### Table of bulk modulus, elastic constant C11, transverse speed of sound and Poisson's ratio, crystals that contain oxygen

For 16 crystals that contain oxygen, bulk modulus, elastic constant C11, transverse speed of sound and Poisson's ratio were calculated with SevenNet-0, using SevenNet. The results are tabulated below.

| crystal | bulk modulus (GPa) | C11 (GPa) | transverse speed of sound (km/s) | Poisson's ratio |
|---|---|---|---|---|
| GaBiO4 (P3_121) | 19.56 | 24.93 | 0.96 | 0.3726 |
| SnSiO4 (I-4) | 18.15 | 46.81 | 2.24 | 0.1701 |
| TiTaO4 (I-4m2) | 145.62 | 260.79 | 2.35 | 0.3874 |
| Ba2Ca2Zn3HgO8 (P4/mmm) | 76.42 | 150.91 | 2.44 | 0.3032 |
| Sr2TiPbO6 (P4mm) | 81.63 | 195.47 | 2.69 | 0.2732 |
| RbCaCO3F (P-6m2) | 48.53 | 79.57 | 2.73 | 0.2951 |
| La2ScGaO6 (P-6m2) | 141.27 | 183.93 | 2.93 | 0.3505 |
| Na2FeCoO4 (P-3m1) | 93.86 | 171.37 | 2.95 | 0.3246 |
| Sn2Sb2O7 (Fd-3m) | 162.85 | 259.82 | 3.15 | 0.3239 |
| Mg4OF6 (P4_2/nmc) | 81.67 | 147.99 | 3.30 | 0.3137 |
| ScInO3 (R3c) | 158.43 | 260.00 | 3.32 | 0.3318 |
| BaSrNb2O6 (P4/mmm) | 168.80 | 302.83 | 3.40 | 0.3189 |
| WO3 (P4/nmm) | 191.23 | 339.22 | 3.72 | 0.2925 |
| Sc2Al3GaIn2O12 (R3) | 167.10 | 320.53 | 3.88 | 0.2971 |
| ScAl2SbO6 (R3) | 141.16 | 287.22 | 3.90 | 0.2725 |
| CaGeO3 (cubic perovskite) | 170.59 | 298.25 | 4.74 | 0.2342 |

The table shows a tendency for elastic constant C11 to follow bulk modulus. Crystals with a higher bulk modulus mostly have a higher elastic constant C11. Compare Sn2Sb2O7 and ScAl2SbO6: bulk modulus is 162.85 GPa and 141.16 GPa, elastic constant C11 is 259.82 GPa and 287.22 GPa. So Sn2Sb2O7 has the higher bulk modulus but the lower elastic constant C11. The highest elastic constant C11 in the table belongs to WO3 (339.22 GPa), the lowest to GaBiO4 (24.93 GPa).

These calculations do not show whether every one of these crystals can be made. Some exist only on paper.